I calculated the work function and density of states near the Fermi level of 9 films with (001) faces that contain silicon with PBE, using CP2K, and collected the results in the table below. All structures come from an earlier relaxation with PBEsol, and I used them as they were.

```json
[
  {"crystal": "CoPtSiGe(001)", "crystal structure": "P2_1", "film": "5.5 Å", "work function (eV)": 5.21, "DOS within 0.2 eV of the Fermi level (states/eV per atom)": 0.6},
  {"crystal": "W3Mo2Si10(001)", "crystal structure": "C2/m", "film": "14.8 Å", "work function (eV)": 5.06, "DOS within 0.2 eV of the Fermi level (states/eV per atom)": 0.4},
  {"crystal": "CoNiSi2(001)", "crystal structure": "P2_1", "film": "4.4 Å", "work function (eV)": 4.80, "DOS within 0.2 eV of the Fermi level (states/eV per atom)": 0.6},
  {"crystal": "NbGaSi2(001)", "crystal structure": "P2_1", "film": "15.0 Å", "work function (eV)": 4.60, "DOS within 0.2 eV of the Fermi level (states/eV per atom)": 0.4},
  {"crystal": "NiPdSiGe(001)", "crystal structure": "P2_1/m", "film": "12.0 Å", "work function (eV)": 4.59, "DOS within 0.2 eV of the Fermi level (states/eV per atom)": 0.4},
  {"crystal": "WMoSi4(001)", "crystal structure": "I4_1/amd", "film": "15.6 Å", "work function (eV)": 4.53, "DOS within 0.2 eV of the Fermi level (states/eV per atom)": 0.3},
  {"crystal": "NiSi(001)", "crystal structure": "–", "film": "8 Å, Ni at the surface", "work function (eV)": 4.41, "DOS within 0.2 eV of the Fermi level (states/eV per atom)": 0.4},
  {"crystal": "HfMoSi(001)", "crystal structure": "Pnma", "film": "16.3 Å", "work function (eV)": 4.33, "DOS within 0.2 eV of the Fermi level (states/eV per atom)": 0.5},
  {"crystal": "W3Si4Ge2(001)", "crystal structure": "C2/m", "film": "9.0 Å", "work function (eV)": 4.15, "DOS within 0.2 eV of the Fermi level (states/eV per atom)": 0.5}
]
```

The work function and the density of states near the Fermi level appear unrelated in this set of crystals. Of all the crystals here, CoPtSiGe(001) has the largest work function (5.21 eV) and W3Si4Ge2(001) the smallest work function (4.15 eV).